The table below lists the outward shift of the neighbours, gap between filled and empty levels and maximum shift of a host atom of 11 point defects in crystals that contain magnesium, as I calculated them with r2SCAN in VASP.

| crystal | crystal structure | defect | mean outward shift of neighbours (Å) | gap between filled and empty levels (eV) | max. shift of a host atom (Å) |
|---|---|---|---|---|---|
| SrMg2Bi2 | P-3m1 | Mg vacancy, cell of 29 atoms | -0.03 | 0.000 | 0.095 |
| MgZn2Te3 | Imm2 | Mg vacancy, cell of 29 atoms | -0.19 | 0.000 | 0.264 |
| Mg8SiGe3 | Pm-3m | Mg vacancy, cell of 23 atoms | 0.04 | 0.000 | 0.137 |
| MgSiN2 | Pna2_1 | Si-on-Mg antisite, cell of 32 atoms | 0.09 | 2.558 | 0.776 |
| MgZnO2 | Cm | Mg vacancy (site 1 of 3), cell of 35 atoms | 0.23 | 0.000 | 0.295 |
| MgZnSnO4 | Imma | Mg-on-Sn antisite, cell of 28 atoms | 0.03 | 0.000 | 0.101 |
| MgZn2CdO4 | R3m | Cd vacancy, cell of 31 atoms | 0.12 | 0.032 | 0.125 |
| Mg2Al3GaO8 | Cm | Mg vacancy (site 2 of 2), cell of 27 atoms | 0.15 | 0.310 | 0.188 |
| MgSe | rock salt | Se vacancy, cell of 31 atoms | -0.09 | 1.077 | 0.156 |
| MgGeCS | Pmm2 | S vacancy, cell of 31 atoms | -0.06 | 0.902 | 0.224 |
| Mg3Zn5O8 | Imm2 | Zn-on-Mg antisite (site 2 of 3), cell of 32 atoms | 0.02 | 1.970 | 0.023 |

In these data the maximum shift of a host atom shows no clear dependence on the outward shift of the neighbours. The maximum shift of a host atom of the Si-on-Mg antisite in MgSiN2, 0.776 Å, is the largest in the table, and that of the Zn-on-Mg antisite in Mg3Zn5O8, 0.023 Å, is the smallest.